What follows is a table of 8 crystals that contain nickel. The elastic constant C13 and elastic constant C44 in it were calculated at the SevenNet-0 level with SevenNet. The mean atomic mass column needs no calculation at all, since the formula fixes it.

| crystal | structure | C13 (GPa) | C44 (GPa) | mean atomic mass (u) |
|---|---|---|---|---|
| Cr5Ni4Pt | P4/mmm | 210.1 | 105 | 69 |
| Co2NiPt | I4/mmm | 176.0 | 77 | 93 |
| CoNi4Si10 | R-3m | 129.8 | 17 | 38 |
| CoNiRu2 | P-6m2 | 157.3 | 54 | 80 |
| SrZrNi2Sb2 | R3m | 44.6 | 24 | 90 |
| Al2NiRh | P4/mmm | 162.1 | 54 | 54 |
| NiCuRh | I4mm | 199.5 | 104 | 75 |
| CoNiRuGe6 | P3m1 | 102.2 | 6 | 73 |

On the whole, elastic constant C44 and elastic constant C13 rise together here. Where the elastic constant C44 is higher, the elastic constant C13 is usually higher as well. SrZrNi2Sb2 and CoNi4Si10 go against the trend. The elastic constant C44 is higher for SrZrNi2Sb2 (24 GPa versus 17 GPa), but the elastic constant C13 of SrZrNi2Sb2 (44.6 GPa) is lower than that of CoNi4Si10 (129.8 GPa). If you sort by elastic constant C13, Cr5Ni4Pt comes out on top with 210.1 GPa and SrZrNi2Sb2 at the bottom with 44.6 GPa.